We calculate the effective hole mass and minimum direct gap of 6 sheets that contain selenium with LDA, running GPAW, and collect the results in this table. Before these calculations, we relax all crystal structures with r2SCAN+D3(BJ).

\begin{tabular}{lrrr}
\hline
crystal & form & hole mass (mₑ) & minimum direct gap (eV) \\
\hline
BiSb3Te5Se & 2 layers & 0.4 & 0.446 \\
Sn4Se7S & 2 layers & 0.3 & 0.739 \\
BiSb5Te7Se2 & single layer & 0.4 & 0.916 \\
Sn2SeS3 & 3 layers & 0.4 & 0.926 \\
MoSe2 & 2 layers & 1.5 & 1.406 \\
GaSe & 2 layers & 2.3 & 1.455 \\
\hline
\end{tabular}

In most cases, a crystal whose effective hole mass is larger also has a larger minimum direct gap. The tendency does not hold for BiSb3Te5Se and Sn4Se7S. Although BiSb3Te5Se has a larger effective hole mass (0.4 mₑ, against 0.3 mₑ for Sn4Se7S), its minimum direct gap of 0.446 eV is smaller than the 0.739 eV of Sn4Se7S. The table's largest minimum direct gap belongs to GaSe (1.455 eV), its smallest to BiSb3Te5Se (0.446 eV).